The longitudinal speed of sound, density of states near the Fermi level, bulk modulus and Poisson's ratio of 9 crystals that contain yttrium were obtained from PBEsol calculations run in the unnamed plane-wave code, and the results are tabulated here.

| crystal | structure | longitudinal speed of sound (km/s) | DOS within 0.2 eV of the Fermi level (states/eV per atom) | bulk modulus (GPa) | Poisson's ratio |
|---|---|---|---|---|---|
| YS | rock salt | 5.8 | 0.443 | 103.9 | 0.3021 |
| YMnAl | P4/nmm | 5.1 | 0.885 | 79.3 | 0.3206 |
| YWO4 | Cmmm | 6.3 | 0.424 | 193.1 | 0.3347 |
| Y3Zn2Cu | P4/mmm | 4.4 | 0.974 | 70.0 | 0.2892 |
| YMnGa | P4/nmm | 4.6 | 0.911 | 85.7 | 0.3134 |
| YIr5 | P6/mmm | 4.9 | 1.252 | 259.8 | 0.3073 |
| YSc2BN4 | I4/mmm | 8.1 | 0.033 | 168.6 | 0.2624 |
| YSc2InP4 | I4/mmm | 6.1 | 0.147 | 93.9 | 0.2723 |
| Y3Zn2Au | P4/mmm | 4.0 | 0.816 | 74.0 | 0.2903 |

Where the density of states near the Fermi level was higher, the longitudinal speed of sound was usually lower. One counterexample was YIr5, whose density of states near the Fermi level of 1.252 states/eV per atom was higher than that of Y3Zn2Au, at 0.816 states/eV per atom. Its longitudinal speed of sound, 4.9 km/s, was nevertheless higher than the 4.0 km/s found for Y3Zn2Au. The density of states near the Fermi level ranged from 0.033 states/eV per atom for YSc2BN4 to 1.252 states/eV per atom for YIr5.